## Films with (110) faces: electron affinity, minimum direct gap and ionisation energy

Each row gives electron affinity, minimum direct gap and ionisation energy for one of 11 films with (110) faces. The numbers were calculated with TPSS, using VASP. The crystal structures were relaxed beforehand with PBE.

```
crystal,crystal structure,film,electron affinity (eV),minimum direct gap (eV),ionisation energy (eV)
Li3Sb(110),Fm-3m,9.3 Å,2.74,1.07,3.810
AlP(110),zinc blende,7.8 Å,4.30,1.89,5.846
NbN(110),I4_1md,7.2 Å,2.50,0.21,2.676
GaSb(110),zinc blende,13.2 Å,4.05,0.63,4.483
ZnSiP2(110),I-42d,17.2 Å,4.57,1.21,5.570
RbAu(110),CsCl type,17.8 Å,2.64,0.76,3.400
In2Ge2O7(110),C2/m,16.0 Å,5.78,1.80,7.412
Pb2TeS(110),P4/mmm,12.6 Å,3.82,0.74,4.560
MgSiN2(110),I-42d,8.2 Å,2.70,2.72,5.287
Li3As(110),Fm-3m,19.5 Å,2.63,1.32,3.956
SiS2(110),I-42d,13.4 Å,4.23,2.66,6.862
```

A larger minimum direct gap mostly goes with a higher ionisation energy here. MgSiN2(110) and In2Ge2O7(110) go against this tendency. MgSiN2(110) has the larger minimum direct gap (2.72 eV against 1.80 eV), but its ionisation energy is lower (5.287 eV against 7.412 eV).

The minimum direct gap ranges from 0.21 eV for NbN(110) to 2.72 eV for MgSiN2(110). Among the entries, 3 contain silicon. Their minimum direct gap averages 2.20 eV, while the other crystals average 1.05 eV.